Effective electron mass and band gap of crystals that contain hafnium

For 14 crystals that contain hafnium I calculated the effective electron mass and band gap with PBEsol, using CP2K 2026.2. The results are in the table.

```
crystal,electron mass (mₑ),band gap (eV)
HfSi7C8 (P3m1),1.2,0.917
HfMoO5 (Pm),1.0,0.929
Mg2HfTiO6 (Fm-3m),0.3,1.176
Hf2GeSnO8 (P2/m),0.3,1.718
HfTiSn2O8 (C2/m),0.4,1.762
Hf5SiN8 (I-4),2.3,1.774
HfGe3O8 (C2/m),0.3,1.819
Hf2GeSnO8 (Pm),0.4,2.435
Zr2HfGeO8 (Amm2),0.6,2.471
HfPbO3 (Amm2),0.3,2.487
ZrHfGe2O8 (Cm),0.6,2.748
ZrHfTi2O8 (I-4),5.6,3.155
Hf2SiSnO8 (I-4m2),0.6,3.433
ZrHf3O8 (C222),0.6,4.256
```

Of all the crystals in the table, ZrHf3O8 came out with the largest band gap, 4.256 eV, while HfSi7C8 came out with the smallest band gap, 0.917 eV. The band gap did not follow the effective electron mass in any clear way here. For the 4 crystals that contain zirconium, the band gap averaged 3.158 eV, compared with 1.845 eV for the remaining ones.

With PBEsol, calculated band gaps tend to come out smaller than the measured values.